Table of density and longitudinal speed of sound for crystals of three elements

This log entry collects the density and longitudinal speed of sound of 13 crystals of three elements, calculated at the CHGNet 0.3.0 level in the chgnet package. Unlike the other columns, the mean atomic mass was not obtained from the calculations. It follows from the formula.

<table>
<tr><th>crystal</th><th>structure</th><th>mean atomic mass (u)</th><th>density (g/cm³)</th><th>longitudinal speed of sound (km/s)</th></tr>
<tr><td>Hf3WO8</td><td>P1</td><td>70.61</td><td>9.877</td><td>5.0</td></tr>
<tr><td>W3MoO12</td><td>Im-3m</td><td>52.47</td><td>6.061</td><td>7.2</td></tr>
<tr><td>NiBiO3</td><td>R3m</td><td>63.13</td><td>8.555</td><td>4.0</td></tr>
<tr><td>Sr3BiN</td><td>Pm-3m</td><td>97.17</td><td>5.566</td><td>2.8</td></tr>
<tr><td>HfGeO4</td><td>Pmn2_1</td><td>52.52</td><td>7.785</td><td>6.4</td></tr>
<tr><td>Mg3CdO4</td><td>Pm-3m</td><td>31.17</td><td>4.717</td><td>6.5</td></tr>
<tr><td>Zr3WO8</td><td>P1</td><td>48.79</td><td>6.602</td><td>5.8</td></tr>
<tr><td>LiNbO3</td><td>R3c</td><td>29.57</td><td>4.398</td><td>5.8</td></tr>
<tr><td>BaMoO3</td><td>cubic perovskite</td><td>56.26</td><td>6.511</td><td>4.7</td></tr>
<tr><td>MgCoO2</td><td>P3m1</td><td>28.81</td><td>3.901</td><td>5.8</td></tr>
<tr><td>MgCo2O3</td><td>P3m1</td><td>31.69</td><td>4.291</td><td>5.4</td></tr>
<tr><td>AlFeO3</td><td>R3c</td><td>26.16</td><td>4.522</td><td>7.5</td></tr>
<tr><td>MoTeS</td><td>F-43m</td><td>85.20</td><td>6.315</td><td>2.0</td></tr>
</table>

Range of longitudinal speed of sound: from 2.0 km/s for MoTeS up to 7.5 km/s for AlFeO3. Sorting by mean atomic mass roughly reverses the order by longitudinal speed of sound, with a higher mean atomic mass usually meaning a lower longitudinal speed of sound. An exception is W3MoO12 against LiNbO3. Its mean atomic mass is higher (52.47 u against 29.57 u), yet its longitudinal speed of sound is higher (7.2 km/s against 5.8 km/s).